The table lists the formation energy and density of 11 crystals of space group Cmmm that contain oxygen, calculated with vdW-DF-C09 in SIESTA 5.4.2.

```
crystal,formation energy (eV/atom),density (g/cm³)
TiSO,-2.4414,3.793
NbSO,-1.9966,5.111
VGaO4,-2.2907,5.133
VFeO4,-2.1319,5.153
VCoO4,-2.0183,5.315
VInO4,-2.0992,5.584
RuSO,-0.9003,6.124
Ba2SrSn3O9,-2.4260,6.728
TiWO4,-2.7161,7.588
Ba2SrHf3O9,-3.7068,8.084
IrSO,-0.7142,9.767
```

No consistent trend connects the formation energy with the density in the table. With almost equal formation energies, -2.4414 eV/atom for TiSO and -2.4260 eV/atom for Ba2SrSn3O9, the two still differ clearly in density (3.793 g/cm³, 6.728 g/cm³).